**Crystals that contain silver and their calculated band gap and maximum zone-centre phonon frequency without LO shift**

Listed here are 19 crystals that contain silver together with their band gap and maximum zone-centre phonon frequency without LO shift, which were computed with PBE using Quantum ESPRESSO.

```
crystal           structure  band gap (eV)  max. phonon at Γ, no LO shift (cm⁻¹)
Cs2YAgCl6             Fm-3m           3.72                                277.69
NaAg3I4               P-43m           1.80                                149.07
TaAgO3     cubic perovskite           1.73                                529.12
AgI             zinc blende           1.34                                 90.35
LaAgSO               P4/nmm           1.34                                443.60
AgCl            zinc blende           1.29                                121.08
Ag2HBr               P4/nmm           1.20                               1597.31
AlAgTe2               I-42d           1.03                                300.12
Ag2BrCl                R-3m           0.76                                150.19
AgBr              rock salt           0.69                                 68.22
AgGaS2                  R3m           0.60                                350.79
MgAg              CsCl type           0.00                                195.69
Hf2CdAg                P4mm           0.00                                155.58
CoAgO2                 R-3m           0.00                                525.73
NiAg3                  Cmmm           0.00                                209.52
Ag3Pt            Cu3Au type           0.00                                171.50
AgF               rock salt           0.00                                163.58
LaAgTeO                P3m1           0.00                                316.26
Ag2O                  Pn-3m           0.00                                519.93
```

Within this set, knowing the maximum zone-centre phonon frequency without LO shift of a crystal says little about its band gap. TaAgO3 and Ag2O nearly match in maximum zone-centre phonon frequency without LO shift, at 529.12 cm⁻¹ and 519.93 cm⁻¹, but not in band gap, where they give 1.73 eV and 0.00 eV. At one end of the range stands Ag2HBr, whose maximum zone-centre phonon frequency without LO shift of 1597.31 cm⁻¹ is the highest in the table, and at the other end AgBr, with 68.22 cm⁻¹.